**Results for crystals of three elements: volume per atom and minimum direct gap**

Below are calculated values for 14 crystals of three elements. The table gives the volume per atom and minimum direct gap, computed with PBEsol in VASP 6.6.1. The mean atomic mass column is not computed. It is fixed by the chemical formula.

```
crystal    structure  mean atomic mass (u)  volume per atom (Å³)  minimum direct gap (eV)
CsPbBr3       I4/mcm                 116.0                 39.22                    1.642
Cs6BrCl5        Cmmm                  87.9                 34.50                    4.800
Cs3Ca2Cl7     I4/mmm                  60.6                 32.87                    5.346
Cd2BrCl3       P-6m2                  68.5                 30.10                    0.976
NaMgBi        P4/nmm                  85.4                 28.48                    0.168
Sr2SnS4         Ama2                  60.3                 26.24                    2.480
Mg3SeS2         P31m                  36.0                 23.67                    3.001
SrMg2P2        P-3m1                  39.6                 22.75                    2.171
Al2AsP            Pm                  40.0                 21.66                    1.254
Si3GeO8         P3m1                  23.7                 18.00                    4.747
Zr2SN2         P-3m1                  48.5                 14.26                    1.563
GaIn2N3         Cmcm                  56.9                 13.49                    0.155
Cr2MoSi6        C222                  40.9                 12.21                    0.432
Li2TiO3         C2/c                  18.3                  8.53                    2.489
```

In general, a larger volume per atom goes with a higher mean atomic mass. Mg3SeS2 and GaIn2N3 go against this. Mg3SeS2 has a larger volume per atom (23.67 Å³ against 13.49 Å³), yet its mean atomic mass is lower (36.0 u against 56.9 u).